# Band gaps of crystals that contain carbon

This table gathers calculated values of band gaps for 9 crystals that contain carbon. The calculations used LDA and were run in VASP. The mean atomic mass comes from the formula alone and needs no calculation.

| crystal | structure | mean atomic mass (u) | band gap (eV) |
|---|---|---|---|
| H6CSO | P1 | 7.3 | 3.9 |
| H4CN2O | P1 | 7.5 | 3.8 |
| H6C2SO | P2_1/c | 7.8 | 3.9 |
| H3CCl | P1 | 10.1 | 3.9 |
| BeC2 | I4/mmm | 11.0 | 2.0 |
| SiC | I-4m2 | 20.0 | 1.2 |
| SiC | P3m1 | 20.0 | 2.3 |
| YNi2B2C | I4/mmm | 40.0 | 0.0 |
| Nb2AlC | P6_3/mmc | 56.2 | 0.0 |

As a general tendency, the band gap is smaller in crystals whose mean atomic mass is higher. For H3CCl and H4CN2O the pattern is reversed: H3CCl leads in mean atomic mass (10.1 u against 7.5 u), yet its band gap is larger (3.9 eV against 3.8 eV). On average, the band gap is 3.9 eV for the 4 crystals that contain hydrogen and 1.1 eV for the others.

Not all of these crystals are known to be makeable, since calculations of this kind cannot show that, and some exist only on paper.